The table lists the degree of spin polarisation near the Fermi level and net spin moment per atom of 13 crystals of space group P2_1/m, calculated with PBEsol in VASP. Unlike the other columns, the mean atomic mass needs no calculation and follows from the formula.

| crystal | degree of spin polarisation (%) | net moment per atom (μB) | mean atomic mass (u) |
|---|---|---|---|
| FeCo2Pd | 70.96 | 1.569 | 70.0 |
| AlCo2Ni | 37.12 | 0.658 | 50.9 |
| FeCo | 65.09 | 2.146 | 57.4 |
| MnFeB2 | 52.93 | 0.772 | 33.1 |
| Ni3Pd | 78.83 | 0.575 | 70.6 |
| MnMoS3 | 21.63 | 0.374 | 49.4 |
| Co2NiIr | 21.60 | 0.961 | 92.2 |
| Co2SiGe | 14.65 | 0.064 | 54.6 |
| CoNiRu | 16.13 | 0.455 | 72.9 |
| MnCoB2 | 45.43 | 0.464 | 33.9 |
| MnCo2Pd | 16.99 | 0.556 | 69.8 |
| Co2PdPt | 67.62 | 1.071 | 104.8 |
| CrCdO2 | 57.71 | 0.857 | 49.1 |

The largest net spin moment per atom in the table belongs to FeCo (2.146 μB), the smallest to Co2SiGe (0.064 μB). Crystals with a larger net spin moment per atom mostly have a higher degree of spin polarisation near the Fermi level as well. The tendency does not hold for Co2NiIr and Ni3Pd. With a net spin moment per atom of 0.961 μB against 0.575 μB, Co2NiIr still has a degree of spin polarisation near the Fermi level of 21.60 %, which is lower than the 78.83 % of Ni3Pd. Similar net spin moments per atom do not imply similar degrees of spin polarisation near the Fermi level: CoNiRu and MnCoB2 have net spin moments per atom of 0.455 μB and 0.464 μB but degrees of spin polarisation near the Fermi level of 16.13 % and 45.43 %. The mean net spin moment per atom is 1.496 μB for the 3 crystals that contain iron and 0.604 μB for all others.